Crystals of space group F-43m: calculated lattice parameter a and formation energy

For 6 crystals of space group F-43m, the table reports lattice parameter a and formation energy as obtained from calculations with WC. These calculations were carried out in ABINIT. The mean atomic mass is included for reference. It is obtained from the formula rather than computed.

```json
[
  {"crystal": "LiInPtSn", "a (Å)": 6.60, "formation energy (eV/atom)": -0.4760, "mean atomic mass (u)": 108.9},
  {"crystal": "LiAlPtSn", "a (Å)": 6.37, "formation energy (eV/atom)": -0.5651, "mean atomic mass (u)": 86.9},
  {"crystal": "LiTiAlPd", "a (Å)": 6.10, "formation energy (eV/atom)": -0.5940, "mean atomic mass (u)": 47.1},
  {"crystal": "LiHfAlPd", "a (Å)": 6.27, "formation energy (eV/atom)": -0.6176, "mean atomic mass (u)": 79.7},
  {"crystal": "LiZrAlPd", "a (Å)": 6.31, "formation energy (eV/atom)": -0.6503, "mean atomic mass (u)": 57.9},
  {"crystal": "LiMgPtSn", "a (Å)": 6.43, "formation energy (eV/atom)": -0.7044, "mean atomic mass (u)": 86.3}
]
```

Crystals with a higher mean atomic mass tend to have a larger lattice parameter a. The trend does not hold for LiAlPtSn relative to LiMgPtSn. The mean atomic mass is higher for LiAlPtSn (86.9 u) than for LiMgPtSn (86.3 u). The lattice parameter a of LiAlPtSn (6.37 Å) is nonetheless smaller than that of LiMgPtSn (6.43 Å).

In the series LiTiAlPd 6.10 Å, LiZrAlPd 6.31 Å, LiHfAlPd 6.27 Å, one element moves down a group while the rest stays fixed. The lattice parameter a does not change in one direction along it. Averaged over the 3 crystals that contain palladium, the lattice parameter a is 6.23 Å. For the rest of the table the mean is 6.47 Å.